Here you find 10 crystals that contain iodine, each with its mean nearest-neighbour distance, Young's modulus and Poisson's ratio. These numbers come from PET-OMAD-S calculations run in UPET 0.3.1.

```
crystal,mean nearest-neighbour distance (Å),Young's modulus (GPa),Poisson's ratio
Mg4PI5 (P-62m),2.673,19.16,0.36
RbI (rock salt),3.647,12.95,0.30
Cu2IN (C2),2.027,34.74,0.42
CsRb3I4 (Pm-3m),3.696,11.50,0.29
CsRb2I3 (P-3m1),3.787,18.90,0.24
K4HI3 (Pm-3m),3.426,17.33,0.28
CsI (CsCl type),3.899,19.92,0.23
MgScSe2I (I-4m2),2.648,38.61,0.35
Rb2IBrO6 (R3m),2.027,34.15,0.22
CsGeI2Cl (Pmmm),3.013,26.90,0.28
```

Mg4PI5 and MgScSe2I have nearly the same mean nearest-neighbour distance (2.673 Å and 2.648 Å), but clearly different values of the Young's modulus: 19.16 GPa and 38.61 GPa. The mean nearest-neighbour distance and the Young's modulus tend to move in opposite directions: where the mean nearest-neighbour distance is larger, the Young's modulus is usually lower. This does not hold for CsI and RbI. The mean nearest-neighbour distance of CsI is larger (3.899 Å against 3.647 Å), but its Young's modulus of 19.92 GPa is higher than the 12.95 GPa of RbI.